# Calculated maximum shift of a host atom, outward shift of the neighbours and defect formation energy of point defects in crystals that contain arsenic

Below are 10 point defects in crystals that contain arsenic. Their maximum shift of a host atom, outward shift of the neighbours and defect formation energy come from PBEsol calculations run in GPAW 26.7.0.

```
crystal    crystal structure                                             defect  max. shift of a host atom (Å)  mean outward shift of neighbours (Å)  defect formation energy (eV)
GaAl3As4               P-43m                       Al vacancy, cell of 31 atoms                          0.202                                -0.202                           4.0
Al5InAs5P                 Cm         As vacancy (site 1 of 5), cell of 35 atoms                          0.767                                -0.257                           3.4
Ga5BAs6                 Pmm2         As vacancy (site 1 of 4), cell of 23 atoms                          0.686                                 0.440                           3.3
Sr2AsH                P4/mmm                       Sr vacancy, cell of 31 atoms                          0.302                                 0.168                           2.7
Ga3Sb2As                P3m1         Sb vacancy (site 1 of 2), cell of 23 atoms                          0.902                                -0.268                           2.6
AlGa7As8                  Pm  As-on-Ga antisite (site 5 of 5), cell of 32 atoms                          0.146                                 0.127                           1.9
In2AsP                    Pm   P-on-In antisite (site 6 of 6), cell of 24 atoms                          0.222                                -0.137                           1.9
GaInAs2                  R3m                As-on-Ga antisite, cell of 28 atoms                          0.168                                 0.109                           1.7
ScAlAsP               Pmn2_1                As-on-Al antisite, cell of 32 atoms                          0.166                                 0.046                           1.3
Al4As3P                 Pmm2                 As-on-P antisite, cell of 32 atoms                          0.064                                 0.064                           0.3
```

The maximum shift of a host atom is largest for the Sb vacancy in Ga3Sb2As (0.902 Å) and smallest for the As-on-P antisite in Al4As3P (0.064 Å). Sorting by defect formation energy roughly sorts by maximum shift of a host atom as well, in the same direction. This does not hold for the Al vacancy in GaAl3As4 against the Sb vacancy in Ga3Sb2As. With 4.0 eV its defect formation energy is higher than the 2.6 eV of the Sb vacancy in Ga3Sb2As, but its maximum shift of a host atom is smaller: 0.202 Å compared with 0.902 Å. Each defect is neutral, and its energy assumes that atoms are exchanged with the pure elements.